For 6 crystals of two elements, we collect here the c-axis product of resistivity and mean free path and Drude plasma energy as calculated with r2SCAN+rVV10 using VASP 6.6.1. The mean atomic mass in the table requires no calculation, since it follows from the formula.

\begin{tabular}{lrrrr}
\hline
crystal & structure & c-axis product of resistivity and mean free path (×10⁻¹⁶ Ω m²) & Drude plasma energy (eV) & mean atomic mass (u) \\
\hline
AgAu & P4/mmm & 10.112 & 8.7 & 152.42 \\
AlAg & P4/mmm & 8.872 & 8.2 & 67.43 \\
IrRu & P4/mmm & 4.026 & 10.1 & 146.64 \\
PdRh & P4/mmm & 3.867 & 7.9 & 104.66 \\
LiAg & P4/mmm & 9.413 & 7.9 & 57.41 \\
MoP & WC type & 9.155 & 5.5 & 63.46 \\
\hline
\end{tabular}

Broadly, crystals with a higher Drude plasma energy also tend to have a higher mean atomic mass. Not every crystal follows this pattern. Compare AlAg and PdRh, whose Drude plasma energy values are 8.2 eV and 7.9 eV, respectively. Although the Drude plasma energy of AlAg is higher, its mean atomic mass (67.43 u) is lower than that of PdRh (104.66 u). At one end of the range sits IrRu, with a Drude plasma energy of 10.1 eV. At the other end is MoP, with 5.5 eV.